We calculate the transverse speed of sound and shear modulus of 10 crystals that contain oxygen with r2SCAN, using VASP 6.6.1, and collect the values in the table below.

| crystal | structure | transverse speed of sound (km/s) | shear modulus (GPa) |
|---|---|---|---|
| WTeO6 | P4/mmm | 4.77 | 143 |
| ReO3 | ReO3 type | 4.25 | 132 |
| Sr2HfGeO6 | Fm-3m | 4.06 | 116 |
| NbO2 | rutile | 4.25 | 106 |
| Ga2O3 | R-3c | 3.98 | 102 |
| KLaSn2O6 | P4/mmm | 3.88 | 95 |
| AlBiO3 | R3c | 3.02 | 78 |
| MnO2 | Fd-3m | 4.12 | 75 |
| Ti2N2O | I4/mmm | 3.76 | 46 |
| PbO2 | Pbcn | 2.18 | 46 |

Ranking the crystals by shear modulus and by transverse speed of sound gives broadly similar orders, with a higher shear modulus usually meaning a higher transverse speed of sound. The tendency does not hold between Ga2O3 and MnO2: the shear modulus is 102 GPa for Ga2O3 and 75 GPa for MnO2, but the transverse speed of sound is 3.98 km/s for Ga2O3 and 4.12 km/s for MnO2, so Ga2O3 has the lower transverse speed of sound. WTeO6 has the highest transverse speed of sound in the table, at 4.77 km/s, and PbO2 the lowest, at 2.18 km/s.